Calculated maximum shift of a host atom, outward shift of the neighbours and defect formation energy for hafnium vacancies

Below are 9 hafnium vacancies. For each, the maximum shift of a host atom, outward shift of the neighbours and defect formation energy are given. The values come from PET-OMat-S calculations in UPET.

```
crystal,crystal structure,defect,max. shift of a host atom (Å),mean outward shift of neighbours (Å),defect formation energy (eV)
HfN,I4/mmm,"Hf vacancy, −1% biaxial strain in the (001) plane, cell of 31 atoms",0.1,0.040,1.8
Hf2TaNbN4,P3m1,"Hf vacancy (site 2 of 2), cell of 31 atoms",0.1,0.056,2.4
HfTiN2,P2/m,"Hf vacancy (site 2 of 2), cell of 23 atoms",0.1,0.090,2.8
Hf2GaSb3,P-4m2,"Hf vacancy, cell of 23 atoms",0.5,-0.098,3.0
Hf2SnC,P6_3/mmc,"Hf vacancy, cell of 31 atoms",0.1,0.108,4.1
ZrHf4CN4,R3m,"Hf vacancy (site 2 of 4), cell of 29 atoms",0.1,0.101,4.6
Hf5NbAl2C4,P3m1,"Hf vacancy (site 3 of 5), cell of 35 atoms",0.6,0.130,5.0
HfIN,–,"Hf vacancy, sheet, cell of 23 atoms",0.3,0.171,8.7
HfO2,P2_1/c,"Hf vacancy, cell of 23 atoms",0.4,0.190,16.3
```

In most cases a larger outward shift of the neighbours goes with a higher defect formation energy. This is a tendency, not a law. Not every pair fits. For the Hf vacancy in Hf2TaNbN4 the outward shift of the neighbours is 0.056 Å and the defect formation energy is 2.4 eV. For the Hf vacancy in Hf2GaSb3 they are -0.098 Å and 3.0 eV. The defect formation energy of the Hf vacancy in Hf2TaNbN4 is lower, although its outward shift of the neighbours is larger. The highest defect formation energy belongs to the Hf vacancy in HfO2, at 16.3 eV. The lowest defect formation energy belongs to the Hf vacancy in HfN, at 1.8 eV.

We treat neutral defects only. The reference for exchanged atoms is the pure elements.